The table lists 7 films with (110) faces that contain oxygen. For each, it gives the band gap, net spin moment per atom and electron affinity. All values were calculated with PBEsol in the unnamed code.

| crystal | crystal structure | film | band gap (eV) | net moment per atom (μB) | electron affinity (eV) |
|---|---|---|---|---|---|
| MgZn2CuO4(110) | – | 8 Å, Mg at the surface | 0.5 | 0.125 | 3.973 |
| MgVO3(110) | Cmcm | 4.7 Å | 1.2 | 0.200 | 3.487 |
| Ca2Ti2MnO8(110) | C2/m | 10.4 Å | 1.8 | 0.231 | 3.601 |
| NiWO4(110) | P2/c | 3.5 Å | 0.2 | 0.333 | 6.340 |
| Ba2FeBiO6(110) | Fm-3m | 8.7 Å | 0.3 | 0.367 | 4.434 |
| TaCrO4(110) | I4_1md | 7.0 Å | 0.8 | 0.500 | 5.268 |
| V2Mn2O7(110) | C2/m | 10.0 Å | 0.4 | 0.909 | 4.916 |

Compare the band gap with the electron affinity. Crystals with a larger band gap mostly have a smaller electron affinity. This is a tendency, not a rule. Not every pair fits. TaCrO4(110) has the larger band gap, 0.8 eV compared with 0.3 eV for Ba2FeBiO6(110). Its electron affinity, 5.268 eV, is larger than the 4.434 eV of Ba2FeBiO6(110). Among these crystals, Ca2Ti2MnO8(110) has the largest band gap. NiWO4(110) has the smallest one.